### A table of minimum direct gaps for crystals of space group R-3m

For 14 crystals of space group R-3m, we calculate the minimum direct gaps with LDA, running the calculations in FLEUR MaX-R8.1, and collect the results in the table below. The atomic positions and cell shapes are relaxed beforehand with PBEsol. The formula alone fixes the mean atomic mass, so this column is not a computed result.

| crystal | minimum direct gap (eV) | mean atomic mass (u) |
|---|---|---|
| TlBiTe2 | 0.2 | 167 |
| Sr2AsI | 1.4 | 94 |
| NaPt2S3 | 1.0 | 85 |
| NaInSe2 | 1.1 | 74 |
| YInN2 | 1.2 | 58 |
| NaYS2 | 2.9 | 44 |
| NaRhO2 | 1.3 | 39 |
| Sc4InN5 | 1.3 | 36 |
| MgZnO2 | 2.9 | 30 |
| Mg3Zn2O5 | 2.9 | 28 |
| YAl3N4 | 1.4 | 28 |
| B6As | 2.7 | 20 |
| LiAlO2 | 6.5 | 16 |
| B6P | 2.4 | 14 |

The largest minimum direct gap belongs to LiAlO2 (6.5 eV) and the smallest to TlBiTe2 (0.2 eV). Sort the crystals by minimum direct gap, and their mean atomic masses mostly run the other way.

The trend does not hold for NaYS2 and YAl3N4. The minimum direct gap of NaYS2 (2.9 eV) exceeds that of YAl3N4 (1.4 eV), while the mean atomic mass of NaYS2 (44 u) is higher than the 28 u of YAl3N4. Another exception involves Sr2AsI and YInN2. The minimum direct gap of Sr2AsI is larger, at 1.4 eV compared with 1.2 eV, but its mean atomic mass is higher: 94 u versus 58 u. The mean minimum direct gap reaches 3.4 eV in the 4 crystals that contain oxygen and 1.6 eV in the remaining crystals.